This table gives bulk modulus, mean nearest-neighbour distance, Poisson's ratio and longitudinal speed of sound for 17 crystals that contain nitrogen. None of these values are measured. They come from r2SCAN calculations carried out in the unnamed plane-wave code.

```
crystal     structure  bulk modulus (GPa)  mean nearest-neighbour distance (Å)  Poisson's ratio  longitudinal speed of sound (km/s)
ThNCl          P4/nmm                  89                               2.6356            0.284                               4.319
Ca3GeN          Pm-3m                  61                               2.5942            0.228                               6.065
TaSN           P4/nmm                 222                               2.2793            0.341                               5.774
ZrHf2TiN4       I-4m2                 274                               2.2296            0.241                               7.027
HfNbN            P3m1                 225                               2.2193            0.270                               5.964
TaNbN2           Imm2                 344                               2.2175            0.201                               7.703
In6AsN5          P31m                 119                               2.1988            0.321                               5.233
Ta3Mo3CN5          P2                 360                               2.1921            0.236                               7.445
GaInAsN    I2_12_12_1                  96                               2.1839            0.294                               5.099
TaWMoN3          P3m1                 370                               2.1817            0.289                               6.752
HfNb2VN4        P-6m2                 311                               2.1701            0.250                               7.705
Sc6AsN5          P31m                 124                               2.1327            0.353                               7.006
MgWN2        P6_3/mmc                 279                               2.1298            0.194                               7.465
Ti3NbN4          Cmmm                 303                               2.1198            0.239                               9.497
ZrTi2TaN4        P4mm                 288                               2.1124            0.257                               7.807
Mo2N            P-31m                 314                               2.0684            0.323                               7.179
AlGaIn4N6        P3m1                 155                               2.0423            0.313                               6.206
```

The bulk modulus and the longitudinal speed of sound tend to go together in this table: a higher bulk modulus usually comes with a higher longitudinal speed of sound. TaWMoN3 and ZrTi2TaN4 go against this trend. TaWMoN3 has the higher bulk modulus of the two (370 GPa against 288 GPa), yet its longitudinal speed of sound (6.752 km/s) is lower than that of ZrTi2TaN4 (7.807 km/s).